### Films with (100) faces and their calculated band gap, electron affinity and ionisation energy

This table gathers calculated values of the band gap, electron affinity and ionisation energy for 9 films with (100) faces. All of them come from HSE06 calculations run in VASP. The structures used here were relaxed beforehand with PBE, a separate method from the one used for the properties.

\begin{tabular}{lrrrrr}
\hline
crystal & crystal structure & film & band gap (eV) & electron affinity (eV) & ionisation energy (eV) \\
\hline
Cd3TeSeS(100) & Imm2 & 8.9 Å & 1.97 & 3.982 & 5.96 \\
Al5AsP4(100) & I-4 & 13.2 Å & 1.04 & 4.419 & 5.46 \\
TiO2(100) & C2/m & 17.6 Å & 4.28 & 4.203 & 8.48 \\
BiF3(100) & Pnma & 9.8 Å & 5.80 & 2.961 & 8.76 \\
Cs2CdCl4(100) & I4/mmm & 13.4 Å & 4.25 & 2.614 & 6.87 \\
Si2PbC3(100) & Imm2 & 6.5 Å & 1.02 & 4.506 & 5.53 \\
HfTiO4(100) & P2\_1 & 14.8 Å & 3.82 & 4.479 & 8.30 \\
Si3GeSn2(100) & Imm2 & 8.3 Å, H-capped & 1.42 & 3.421 & 4.84 \\
SiO2(100) & P4\_12\_12 & 5.1 Å & 7.42 & 2.462 & 9.89 \\
\hline
\end{tabular}

Comparing the columns shows that a higher ionisation energy mostly accompanies a larger band gap, even if the pattern has exceptions. A counterexample appears with Si3GeSn2(100) and Si2PbC3(100): with 1.42 eV against 1.02 eV, Si3GeSn2(100) has the larger band gap, and still its ionisation energy is lower, at 4.84 eV compared with 5.53 eV. Among all entries, SiO2(100) shows the highest ionisation energy and Si3GeSn2(100) the lowest ionisation energy, with values of 9.89 eV and 4.84 eV respectively.